This table contains 7 crystals that contain oxygen. Their formation energy, volume per atom and net spin moment per atom were computed in the unnamed code with r2SCAN+rVV10.

```
crystal            structure  formation energy (eV/atom)  volume per atom (Å³)  net moment per atom (μB)
NiCu3O4                 Fmmm                      -0.869                  10.4                       0.3
TiTa2CrO8               Imm2                      -3.044                  11.0                       0.3
SrVO3       cubic perovskite                      -3.100                  11.2                       0.2
Sr2TiFeO6             P4/mmm                      -2.934                  11.5                       0.4
V2Mn2O7                 C2/m                      -2.459                  12.2                       0.9
LaScFeBiO6                R3                      -2.692                  12.8                       0.5
Sr3Fe2CuO6            P4/mmm                      -2.184                  13.4                       0.6
```

Crystals with a larger volume per atom tend to have a larger net spin moment per atom as well. Against the trend, a larger volume per atom is found for SrVO3 than for NiCu3O4 (11.2 Å³ and 10.4 Å³), whereas the net spin moment per atom of SrVO3 is smaller: 0.2 μB, compared with 0.3 μB. For V2Mn2O7 a net spin moment per atom of 0.9 μB was obtained, the largest in the set, and for SrVO3 one of 0.2 μB, the smallest.